This entry collects formation energy and effective hole mass of 19 crystals that contain sulfur, each obtained with PBEsol in VASP.

```
crystal	formation energy (eV/atom)	hole mass (mₑ)
Pb6SeS5 (P-6m2)	-0.447	0.262
AgSbS2 (Pnma)	-0.206	1.643
Zn3Cd5Se7S (R3m)	-0.585	0.223
MgGa2S4 (Cccm)	-0.814	0.606
SrCa4S5 (R-3m)	-2.195	0.477
Au2SeC2SN2 (Pm)	0.469	0.933
KSc2AgS4 (P2/m)	-1.464	0.430
Ge5Te3S2 (Cm)	-0.146	0.074
Mg3Te2S (C2/m)	-0.978	0.306
ZnHgSnSe3S (P1)	-0.383	0.238
LaAlS3 (R-3c)	-1.612	0.454
Cd4Te3S (Cm)	-0.407	0.147
GaInHgS4 (I-4)	-0.521	0.360
Mg2Zn2SeS3 (R3m)	-1.064	0.404
CaZn3SeS3 (P3m1)	-0.977	0.463
KInS2 (I-42d)	-0.924	0.720
Mg3Zn2CdS6 (C2)	-1.070	0.582
LiTaS3 (R3c)	-0.997	0.554
MgCd4HgSe4S2 (Cm)	-0.616	0.214
```

The formation energy ranges from −2.195 eV/atom for SrCa4S5 to 0.469 eV/atom for Au2SeC2SN2. The effective hole mass and the formation energy show no clear relation in this table.